Table of minimum direct gaps for crystals of four elements

This table covers minimum direct gaps for 6 crystals of four elements. The numbers come from calculations. They were run in GPAW 26.7.0 with SCAN. The crystal structures were relaxed beforehand with r2SCAN. The mean atomic mass is known from the formula alone. The calculations do not produce it.

| crystal | structure | mean atomic mass (u) | minimum direct gap (eV) |
|---|---|---|---|
| BaZrAl2O6 | P4/mmm | 37.9 | 2.516 |
| BaTiAl2O6 | P4/mmm | 33.5 | 1.048 |
| Ba2SrTi3O9 | P4/mmm | 43.3 | 2.439 |
| BaHfAl2O6 | P4/mmm | 46.6 | 2.890 |
| CaAl2SnO6 | R32 | 30.9 | 1.707 |
| La2LuTaO7 | Cmmm | 67.8 | 3.413 |

A higher mean atomic mass mostly goes with a larger minimum direct gap. The link is not strict. An exception is BaTiAl2O6 compared with CaAl2SnO6. Its mean atomic mass is higher: 33.5 u versus 30.9 u. Its minimum direct gap is smaller: 1.048 eV versus 1.707 eV. Consider BaTiAl2O6 1.048 eV, BaZrAl2O6 2.516 eV, BaHfAl2O6 2.890 eV. One element is replaced by the next in its group. The minimum direct gap goes up each time. La2LuTaO7 has the largest minimum direct gap in the table, at 3.413 eV. BaTiAl2O6 has the smallest, at 1.048 eV.